Calculated static permittivity and lattice parameter a for crystals of space group R-3m that contain chlorine

We ran PBE calculations in VASP for 9 crystals of space group R-3m that contain chlorine. The table shows the resulting static permittivity and lattice parameter a.

| crystal | static relative permittivity | a (Å) |
|---|---|---|
| KNaCl2 | 6 | 4.249 |
| Na2BrCl | 7 | 4.139 |
| Na2HCl | 10 | 3.775 |
| RbLaCl4 | 10 | 5.097 |
| NaAgCl2 | 10 | 4.037 |
| NaLiCl2 | 12 | 3.822 |
| Sr2NCl | 16 | 3.913 |
| Li4BrCl3 | 17 | 3.707 |
| Li2BrCl | 17 | 3.773 |

As a rule, a larger lattice parameter a comes with a lower static permittivity. There may be exceptions. Compare RbLaCl4 (lattice parameter a 5.097 Å, static permittivity 10) with Na2BrCl (lattice parameter a 4.139 Å, static permittivity 7). RbLaCl4 has the larger lattice parameter a, yet the higher static permittivity. Sr2NCl and Na2HCl are also an exception. Sr2NCl has the larger lattice parameter a (3.913 Å against 3.775 Å). But its static permittivity is higher: 16 against 10.